Ionisation energy, minimum direct gap and electron affinity of films that contain indium

GPAW with local orbitals was used with PBE to calculate ionisation energy, minimum direct gap and electron affinity. The calculations cover 13 films that contain indium. The table below gives the results. Structure relaxation was done in a separate step with PBEsol.

| crystal | crystal structure | film | ionisation energy (eV) | minimum direct gap (eV) | electron affinity (eV) |
|---|---|---|---|---|---|
| ScInN2(10-10) | R-3m | 3.8 Å | 4.390 | 0.443 | 3.95 |
| InCuSe2(110) | I-42d | 10.2 Å | 4.777 | 0.602 | 4.18 |
| In2SbP(11-20) | P3m1 | 4.4 Å | 5.075 | 1.653 | 3.42 |
| YAl2InN4(010) | – | 12 Å, Y at the surface | 3.024 | 0.972 | 2.05 |
| In2O3(0001) | R-3c | 7.2 Å | 6.872 | 1.696 | 5.18 |
| GaInAsN(11-20) | P3m1 | 7.5 Å | 5.000 | 0.640 | 4.36 |
| Al2GaInP4(010) | Cm | 3.9 Å | 5.663 | 2.216 | 3.58 |
| ScAl2InN4(010) | – | 12 Å, Sc at the surface | 3.566 | 1.266 | 2.30 |
| In3SbAs2(11-20) | P3m1 | 6.6 Å | 4.681 | 0.605 | 4.32 |
| ScAlIn2N4(110) | – | 9 Å, Al at the surface | 4.313 | 0.828 | 4.10 |
| InAlN2(010) | – | 12 Å, In at the surface | 5.102 | 1.168 | 4.09 |
| CuInS2(110) | I-42d | 3.9 Å | 5.176 | 1.483 | 3.69 |
| Al2GaInN4(010) | – | 12 Å, Ga at the surface | 5.532 | 1.573 | 4.17 |

For Al2GaInP4(010), the minimum direct gap is 2.216 eV. No other crystal in the table reaches this value. At the other end, ScInN2(10-10) has the smallest minimum direct gap, 0.443 eV. Sorting by ionisation energy gives a rough picture of the minimum direct gap. Crystals with a higher ionisation energy mostly also have a larger minimum direct gap.

The tendency does not hold for every pair. For InCuSe2(110), the ionisation energy is higher than for YAl2InN4(010) (4.777 eV and 3.024 eV), but the minimum direct gap is smaller (0.602 eV and 0.972 eV). A further exception concerns GaInAsN(11-20) and ScAl2InN4(010). Of the two, GaInAsN(11-20) has the higher ionisation energy: 5.000 eV compared with 3.566 eV. Yet the minimum direct gap of GaInAsN(11-20) is smaller than that of ScAl2InN4(010): 0.640 eV compared with 1.266 eV.